### Crystals that contain hydrogen, with band gap and density

The table lists band gap and density for 15 crystals that contain hydrogen. All values were calculated with PBEsol in Quantum ESPRESSO. Whether each of these crystals can be made is not shown by such calculations, and some are known only on paper.

| crystal | band gap (eV) | density (g/cm³) |
|---|---|---|
| NaAlH4 (P4_2/nmc) | 3.591 | 1.159 |
| KLiH2S2 (P-4m2) | 2.966 | 1.612 |
| NaGaH4 (P4_2/nmc) | 3.801 | 2.181 |
| RbNaH2O2 (Pm) | 2.574 | 2.505 |
| SnH5CBr3N2 (Amm2) | 0.802 | 3.207 |
| RbHO (P2_1/m) | 3.192 | 3.452 |
| Cs2MnHF5 (I4mm) | 2.584 | 4.018 |
| ZrTi3H8 (I4/mmm) | 0.000 | 4.500 |
| CdH2O2 (Cm) | 1.537 | 4.952 |
| CaPdH3 (cubic perovskite) | 0.000 | 4.997 |
| CrH2 (I4/mmm) | 0.000 | 5.291 |
| GaHO2 (R-3m) | 1.130 | 5.500 |
| LiPbH3 (cubic perovskite) | 0.000 | 6.904 |
| V4Ge3SnH4 (P-6m2) | 0.000 | 6.990 |
| V4GeSn3H4 (P-6m2) | 0.000 | 7.454 |

The density ranges from 1.159 g/cm³ for NaAlH4 to 7.454 g/cm³ for V4GeSn3H4. A larger band gap mostly goes with a lower density here. Against this trend, the density of GaHO2 (5.500 g/cm³) is higher than that of ZrTi3H8 (4.500 g/cm³), even though the band gap of GaHO2 (1.130 eV) is larger than that of ZrTi3H8 (0.000 eV). Another exception is given by RbHO and RbNaH2O2. The band gap of RbHO is larger, at 3.192 eV against 2.574 eV, but its density of 3.452 g/cm³ is higher than that of RbNaH2O2, which is 2.505 g/cm³. Averaged over the 3 crystals that contain sodium, the density is 1.948 g/cm³. Over the remaining crystals it is 4.906 g/cm³.